We calculated distance to the site's neighbours and change in volume per atom for 10 point defects in crystals that contain nitrogen. The method was SevenNet-0 and the program was SevenNet. The results are collected in the table below.

```
crystal	crystal structure	defect	mean distance to neighbours (Å)	change in volume (%)
AlN	wurtzite	Si-doped, cell of 48 atoms	1.79	-0.33
Si2N2O	Cmc2_1	6.25% Ru	1.91	1.90
InN	zinc blende	Ga-doped, cell of 32 atoms	2.01	-1.80
Ge3Sn3N8	P-6	O-doped, cell of 28 atoms	2.05	0.99
Zr3HfN4	C2/m	12.5% C	2.30	0.90
ZrHf3C3N	R3m	B-doped, cell of 32 atoms	2.36	0.67
Ta4Co2N	Fd-3m	Mn-doped, cell of 28 atoms	2.73	0.04
In3AsPN	P3m1	16.7% Sn	2.79	3.03
Ti2GaN	P6_3/mmc	Si-doped, cell of 32 atoms	2.89	-0.58
Ba3AsN	Pm-3m	25% Te	3.96	0.03
```

For the distance to the site's neighbours, the two ends of the range are Ba3AsN with 25% Te and Si-doped AlN. Ba3AsN with 25% Te sits at the top with 3.96 Å, and Si-doped AlN sits at the bottom with 1.79 Å. Knowing the change in volume per atom of a crystal here tells us little about its distance to the site's neighbours. The two are not clearly related.